Calculated with LDA in SIESTA 5.4.2, the minimum optical phonon frequency and maximum zone-centre phonon frequency without LO shift of 12 crystals of space group R-3m that contain sulfur are listed here. Mean atomic mass needs no calculation and is derived from the formula.

| crystal | min. optical phonon at Γ (cm⁻¹) | max. phonon at Γ, no LO shift (cm⁻¹) | mean atomic mass (u) |
|---|---|---|---|
| TlBiS2 | 52 | 242 | 119 |
| HgPbS2 | 67 | 251 | 118 |
| CdPbS2 | 76 | 260 | 96 |
| Ti3Pb2S2 | 59 | 448 | 89 |
| ZnPbS2 | 85 | 283 | 84 |
| MgHgS2 | 81 | 390 | 72 |
| Sb2S3 | 64 | 292 | 68 |
| In2S3 | -68 | 291 | 65 |
| NbInS4 | -29 | 379 | 56 |
| MgCdS2 | 63 | 397 | 50 |
| As2S3 | 83 | 342 | 49 |
| MgZnS2 | 78 | 470 | 38 |

MgZnS2 has the highest maximum zone-centre phonon frequency without LO shift in the table, 470 cm⁻¹. The lowest belongs to TlBiS2, with 242 cm⁻¹. As a rule, though not in every case, the crystals with a higher mean atomic mass have a lower maximum zone-centre phonon frequency without LO shift. The tendency fails for Ti3Pb2S2 and In2S3: mean atomic mass 89 u against 65 u, maximum zone-centre phonon frequency without LO shift 448 cm⁻¹ against 291 cm⁻¹. The crystal with the higher mean atomic mass, Ti3Pb2S2, has the higher maximum zone-centre phonon frequency without LO shift. Averaged over the 3 crystals that contain magnesium, the maximum zone-centre phonon frequency without LO shift is 419 cm⁻¹, against 310 cm⁻¹ for the rest. As usual, negative values in the phonon table mark imaginary frequencies, so the structure is not stable in its present form.